**Density of states near the Fermi level and lattice parameter b for crystals of space group Immm**

I calculated the density of states near the Fermi level and lattice parameter b of 7 crystals of space group Immm with BEEF-vdW, using VASP, and put the results in the table below.

```
crystal   DOS within 0.2 eV of the Fermi level (states/eV per atom)  b (Å)
Zr3CN2                                                        0.296   4.63
Hf3CN2                                                        0.260   4.57
Ti3CN2                                                        0.379   4.27
TaAl2N3O                                                      0.280   4.22
VCu2                                                          0.797   3.93
VPt2                                                          0.751   3.82
VCo2                                                          1.480   3.52
```

As a rough trend, the entries with a larger lattice parameter b have a lower density of states near the Fermi level. It doesn't hold for every pair. For Zr3CN2 I get a lattice parameter b of 4.63 Å and a density of states near the Fermi level of 0.296 states/eV per atom, for Hf3CN2 a lattice parameter b of 4.57 Å and a density of states near the Fermi level of 0.260 states/eV per atom, so Zr3CN2 has the larger lattice parameter b but its density of states near the Fermi level is higher. Averaged over the 3 crystals that contain vanadium, the lattice parameter b is 3.76 Å. For the rest it is 4.42 Å. Replacing one element by the next one down its group (Ti3CN2 4.27 Å, Zr3CN2 4.63 Å, Hf3CN2 4.57 Å) doesn't shift the lattice parameter b the same way every time. I get the largest lattice parameter b for Zr3CN2, 4.63 Å, and the smallest lattice parameter b for VCo2, 3.52 Å.